## Crystals that contain oxygen: band gap and mean nearest-neighbour distance

For 10 crystals that contain oxygen, the band gap and mean nearest-neighbour distance given here were calculated with PBE, using SIESTA. Such calculations leave open whether all of these crystals are accessible in practice. Some of them exist only as theoretical structures.

| crystal | band gap (eV) | mean nearest-neighbour distance (Å) |
|---|---|---|
| Zr3HfO8 (Pmmm) | 3.266 | 2.21 |
| Mg3CdO4 (Amm2) | 1.712 | 2.02 |
| SnO2 (I-42d) | 2.111 | 2.01 |
| HfTiO4 (Pnc2) | 3.123 | 1.92 |
| Nb2Hg2O7 (Fd-3m) | 0.772 | 2.07 |
| AuSn2AsO6 (Pmm2) | 0.000 | 2.07 |
| TaAlPb2O6 (P4/mmm) | 1.534 | 2.12 |
| ZrHfS3O (Amm2) | 0.000 | 2.33 |
| CaO (rock salt) | 3.627 | 2.42 |
| Ag2PdPbO4 (I-4m2) | 0.000 | 2.23 |

The values of the mean nearest-neighbour distance and of the band gap appear largely unrelated in the present selection.